Using GPAW and r2SCAN, we calculated the maximum gap near the Fermi level and maximum atomic spin moment of 11 point defects in crystals that contain oxygen, and the table that follows lists them for each crystal. The crystal structures used here had been relaxed beforehand with PBE.

| crystal | crystal structure | defect | max. gap near the Fermi level (eV) | max. spin moment of an atom (μB) |
|---|---|---|---|---|
| Al3InO6 | R3 | Zn-doped, cell of 40 atoms | 3.7 | 0.09 |
| Si2GeO6 | C2 | 16.7% H | 3.5 | 0.22 |
| Zn2SiO4 | I-42d | Zn vacancy, cell of 27 atoms | 3.3 | 0.17 |
| NaLiN2O6 | R-3 | Cd-doped, cell of 40 atoms | 3.0 | 0.06 |
| La2HfWO8 | Pc | La vacancy (site 2 of 2), cell of 23 atoms | 2.6 | 0.41 |
| AlInO3 | R32 | 25% Cd | 2.4 | 0.09 |
| HfTiPb2O6 | Pmm2 | 8.33% Cl | 2.4 | 0.70 |
| LaScNb2O8 | I-4 | O interstitial, cell of 25 atoms | 2.3 | 0.57 |
| Mg2As2O7 | C2/m | 14.3% P | 2.0 | 0.35 |
| NiCO3 | R-3c | Ni vacancy, cell of 29 atoms | 1.9 | 1.76 |
| CaMnO3 | Pnma | 8.33% N | 0.4 | 2.81 |

There is a general tendency in the table for the maximum atomic spin moment to decrease as the maximum gap near the Fermi level increases. Contrary to this tendency, Si2GeO6 with 16.7% H has a larger maximum gap near the Fermi level than AlInO3 with 25% Cd (3.5 eV against 2.4 eV), while its maximum atomic spin moment is larger (0.22 μB against 0.09 μB). Of all the crystals here, Zn-doped Al3InO6 has the largest maximum gap near the Fermi level (3.7 eV), while CaMnO3 with 8.33% N has the smallest (0.4 eV).